Table of effective hole mass, minimum optical phonon frequency, maximum zone-centre phonon frequency without LO shift and formation energy: crystals that contain vanadium

Below are effective hole mass, minimum optical phonon frequency, maximum zone-centre phonon frequency without LO shift and formation energy for 6 crystals that contain vanadium. The values come from PBEsol calculations run in Quantum ESPRESSO.

| crystal | structure | hole mass (mₑ) | min. optical phonon at Γ (cm⁻¹) | max. phonon at Γ, no LO shift (cm⁻¹) | formation energy (eV/atom) |
|---|---|---|---|---|---|
| VCoSi | half-Heusler | 0.670 | 308 | 373.2 | -0.594 |
| VGaC2 | P6_3mc | 0.738 | 80 | 829.1 | 0.405 |
| Li3VTe3S | R3m | 0.772 | 20 | 489.3 | -0.683 |
| VTl3Se4 | I-43m | 0.784 | 30 | 371.8 | -0.483 |
| Li2VSbO6 | R-3 | 1.838 | 147 | 796.9 | -1.975 |
| Mg2VBO6 | R3 | 2.524 | 210 | 1126.8 | -2.554 |

2.524 mₑ for Mg2VBO6 is the largest effective hole mass listed. The smallest is 0.670 mₑ, for VCoSi. Crystals with a larger effective hole mass mostly have a lower formation energy. Against the trend, VGaC2 has a larger effective hole mass than VCoSi, 0.738 mₑ against 0.670 mₑ, and a formation energy that is higher, 0.405 eV/atom against -0.594 eV/atom.